Calculations with PBEsol, performed in the unnamed plane-wave code, yield the volume per atom, formation energy, band gap and density of the 10 crystals that contain gallium listed below.

```
crystal      structure  volume per atom (Å³)  formation energy (eV/atom)  band gap (eV)  density (g/cm³)
GaIn3AsN3         P3m1                  17.0                       0.094           0.00             6.50
BaGa4           I4/mmm                  21.7                      -0.487           0.00             6.36
Ga3AuAs2Se2      P-4m2                  23.5                      -0.285           0.00             6.31
GaAlN2            C2/m                   8.9                      -0.736           1.73             5.85
Al2GaInTe4        I222                  27.4                      -0.202           0.00             5.67
Ga6Sb5As            Cm                  27.5                      -0.129           0.00             5.55
MgGaInO4           R3m                  11.7                      -2.067           2.07             5.55
Ga3CuAs2Se2      P-4m2                  22.1                      -0.375           0.00             5.45
YAl2GaO6           R32                   9.7                      -2.838           2.69             5.29
AlGa3In2As6         Cm                  24.4                      -0.264           0.15             5.18
```

The formation energy ranges from -2.838 eV/atom for YAl2GaO6 to 0.094 eV/atom for GaIn3AsN3. A higher formation energy goes, as a rule, with a smaller band gap.

An exception is AlGa3In2As6 compared with BaGa4. Although AlGa3In2As6 has the higher formation energy, -0.264 eV/atom against -0.487 eV/atom, its band gap of 0.15 eV is larger than the 0.00 eV of BaGa4. The 5 crystals that contain arsenic have a mean formation energy of -0.192 eV/atom. For the remaining crystals the mean is -1.266 eV/atom.